For 7 crystals that contain tin, the maximum zone-centre phonon frequency without LO shift and lattice thermal conductivity at 300 K were calculated with PBEsol in the unnamed code and are given in the table.

<table>
<tr><th>crystal</th><th>structure</th><th>max. phonon at Γ, no LO shift (cm⁻¹)</th><th>lattice thermal conductivity at 300 K (W/(m K))</th></tr>
<tr><td>SnPb6Te7</td><td>R-3m</td><td>126.56</td><td>1.74</td></tr>
<tr><td>Ca2SnO4</td><td>Pbam</td><td>599.79</td><td>9.99</td></tr>
<tr><td>Zn2SnO4</td><td>Imma</td><td>623.38</td><td>12.29</td></tr>
<tr><td>SiSn3O8</td><td>C2/m</td><td>775.13</td><td>18.25</td></tr>
<tr><td>Cd2GeSnAs4</td><td>I-4</td><td>249.37</td><td>6.56</td></tr>
<tr><td>MgAg2SnTe4</td><td>I-42m</td><td>246.27</td><td>1.32</td></tr>
<tr><td>Ca2SnO4</td><td>Imma</td><td>591.16</td><td>11.76</td></tr>
</table>

The maximum zone-centre phonon frequency without LO shift ranges from 126.56 cm⁻¹ for SnPb6Te7 to 775.13 cm⁻¹ for SiSn3O8. Where the lattice thermal conductivity at 300 K is higher, the maximum zone-centre phonon frequency without LO shift is usually higher too. SnPb6Te7 does not follow this tendency. Compared with MgAg2SnTe4, it has the higher lattice thermal conductivity at 300 K (1.74 W/(m K) against 1.32 W/(m K)), but the lower maximum zone-centre phonon frequency without LO shift (126.56 cm⁻¹ against 246.27 cm⁻¹). A mean maximum zone-centre phonon frequency without LO shift of 647.37 cm⁻¹ is found for the 4 crystals that contain oxygen, compared with 207.40 cm⁻¹ for the rest.